## Crystals of space group C2 that contain selenium: band gaps

Calculated band gaps are given for 15 crystals of space group C2 that contain selenium, using r2SCAN as implemented in VASP. Crystal structures were relaxed beforehand with PBEsol. No calculation enters the mean atomic mass, which is fixed by the formula.

```
crystal,band gap (eV),mean atomic mass (u)
Al2In2SeS5,1.855,52.3
Si2Se3S,2.744,54.2
Al2In2Se3S3,1.385,61.7
SiSe2,1.777,62.0
Al3GaTe2Se2,0.000,70.5
ZnAl2Te2Se2,1.911,76.1
AlGaAg2Te2Se2,1.135,90.7
AlGaIn2Te2Se2,0.000,92.4
Zn6Te5Se,1.775,92.4
AlGa3Ag4Te4Se4,0.908,93.4
ZrHfSn2Se8,1.171,94.9
TeSe2,0.304,95.2
GaSbTe2Se,0.000,105.1
Te2Se,0.243,111.4
BiSbTe2Se,0.152,133.0
```

The data show a tendency for band gap to be smaller where mean atomic mass is higher. An exception is ZrHfSn2Se8, whose mean atomic mass of 94.9 u exceeds that of Al3GaTe2Se2 (70.5 u), yet whose band gap (1.171 eV) is larger than that of Al3GaTe2Se2 (0.000 eV).